This table gives the electron affinity, band gap and ionisation energy of 6 sheets that contain arsenic. Every value was computed with PBE using GPAW with local orbitals.

```
crystal        electron affinity (eV)  band gap (eV)  ionisation energy (eV)
Si2AsP                           3.58          1.868                   5.448
SiGeAsP                          3.67          1.738                   5.406
SiGe5As3P3                       3.68          1.593                   5.278
Ge2AsP                           3.72          1.571                   5.286
Bi2As2TeSe3S2                    4.86          0.391                   5.249
Cd2AsI                           3.94          0.296                   4.237
```

Across the table, band gap mostly increases along with ionisation energy, so a higher ionisation energy tends to mean a larger band gap. For Ge2AsP (ionisation energy 5.286 eV, band gap 1.571 eV) and SiGe5As3P3 (ionisation energy 5.278 eV, band gap 1.593 eV), the tendency fails: the higher ionisation energy belongs to Ge2AsP, yet its band gap is smaller. Close in ionisation energy, at 5.286 eV and 5.249 eV, the crystals Ge2AsP and Bi2As2TeSe3S2 still differ markedly in band gap, with 1.571 eV and 0.391 eV. Values of ionisation energy range from 4.237 eV for Cd2AsI up to 5.448 eV for Si2AsP.